Calculations with PET-OMAD-S in UPET provided the density and mean nearest-neighbour distance of the 9 crystals that contain germanium in the table. Mean atomic masses were computed from the formula of each crystal and are not results of the calculations. Calculations of this kind do not establish whether all of these crystals can be synthesized. Some of them exist only as computed structures.

| crystal | structure | density (g/cm³) | mean atomic mass (u) | mean nearest-neighbour distance (Å) |
|---|---|---|---|---|
| GeSnSb2 | P-3m1 | 6.931 | 109 | 2.9280 |
| Si3Ge4Sn | Pmm2 | 4.490 | 62 | 2.4252 |
| Y2SiGeO7 | C2/m | 4.376 | 36 | 1.7878 |
| HfSi2GeO8 | P3m1 | 2.915 | 36 | 1.6751 |
| NbSi3Ge2C2 | Cmm2 | 4.643 | 43 | 2.0440 |
| ZrGe2 | Fddd | 7.418 | 79 | 2.7339 |
| CdAuGe8 | Cmmm | 7.242 | 89 | 2.5370 |
| Si3Ge4Sn | I-42m | 4.493 | 62 | 2.4254 |
| CsGeBr3 | cubic perovskite | 4.524 | 89 | 2.9601 |

ZrGe2 has the highest density of all entries, 7.418 g/cm³, while HfSi2GeO8 has the lowest density, 2.915 g/cm³. In general, the density is higher where the mean atomic mass is higher. One deviation concerns GeSnSb2 and ZrGe2: with 109 u against 79 u, GeSnSb2 has the higher mean atomic mass, yet its density, 6.931 g/cm³, is lower than the 7.418 g/cm³ of ZrGe2. Since density is mean atomic mass over volume per atom, GeSnSb2 is less dense than ZrGe2 despite its heavier atoms: they take up more room (26.0 Å³ against 17.6 Å³).